**Crystals of space group R-3m: calculated band gaps**

Table 1 gives calculated values of band gaps for 10 crystals of space group R-3m. The calculations used G0W0@PBE and were run in VASP. The crystal structures were relaxed beforehand with PBE. The mean atomic mass is included for reference. It is obtained from the formula rather than computed.

```
crystal   mean atomic mass (u)  band gap (eV)
Cs2IBr                     118            6.1
InAgO2                      64            1.3
RbKSn2O3                    59            2.0
LaOF                        58            7.0
ZnSnO2                      54            0.3
YAlN2                       36            1.5
SrCN2                       32            4.9
KScO2                       29            5.8
CaCN2                       20            5.4
MgCN2                       16            6.1
```

Across the table, the band gap is largest for LaOF and smallest for ZnSnO2. The two values are 7.0 eV and 0.3 eV. Knowing the mean atomic mass of a crystal in this table says little about its band gap.